Below are 10 crystals of three elements with their density, density of states near the Fermi level and volume per atom. We computed them with optB88-vdW, using VASP.

```json
[
  {"crystal": "TiNbSi2", "structure": "Heusler", "density (g/cm³)": 5.246, "DOS within 0.2 eV of the Fermi level (states/eV per atom)": 1.09, "volume per atom (Å³)": 15.586},
  {"crystal": "CrMoN2", "structure": "P6_3/mmc", "density (g/cm³)": 8.018, "DOS within 0.2 eV of the Fermi level (states/eV per atom)": 0.66, "volume per atom (Å³)": 9.111},
  {"crystal": "NbPt6Mo", "structure": "P-6m2", "density (g/cm³)": 17.824, "DOS within 0.2 eV of the Fermi level (states/eV per atom)": 0.60, "volume per atom (Å³)": 15.831},
  {"crystal": "LuRu2Si2", "structure": "I4/mmm", "density (g/cm³)": 8.793, "DOS within 0.2 eV of the Fermi level (states/eV per atom)": 0.50, "volume per atom (Å³)": 16.365},
  {"crystal": "LaTiO3", "structure": "cubic perovskite", "density (g/cm³)": 6.343, "DOS within 0.2 eV of the Fermi level (states/eV per atom)": 0.43, "volume per atom (Å³)": 12.291},
  {"crystal": "SnSeS", "structure": "P6_3mc", "density (g/cm³)": 5.298, "DOS within 0.2 eV of the Fermi level (states/eV per atom)": 0.43, "volume per atom (Å³)": 24.004},
  {"crystal": "TaW2Mo", "structure": "Pmmm", "density (g/cm³)": 16.247, "DOS within 0.2 eV of the Fermi level (states/eV per atom)": 0.42, "volume per atom (Å³)": 16.470},
  {"crystal": "HfTiSi4", "structure": "F222", "density (g/cm³)": 6.058, "DOS within 0.2 eV of the Fermi level (states/eV per atom)": 0.35, "volume per atom (Å³)": 15.473},
  {"crystal": "HfTaC2", "structure": "R-3m", "density (g/cm³)": 13.454, "DOS within 0.2 eV of the Fermi level (states/eV per atom)": 0.29, "volume per atom (Å³)": 11.832},
  {"crystal": "LiAg2Sn", "structure": "Heusler", "density (g/cm³)": 7.627, "DOS within 0.2 eV of the Fermi level (states/eV per atom)": 0.24, "volume per atom (Å³)": 18.582}
]
```

Of all crystals here, NbPt6Mo has the highest density (17.824 g/cm³) and TiNbSi2 the lowest density (5.246 g/cm³). In this set, the density of states near the Fermi level does not follow the density in any clear way.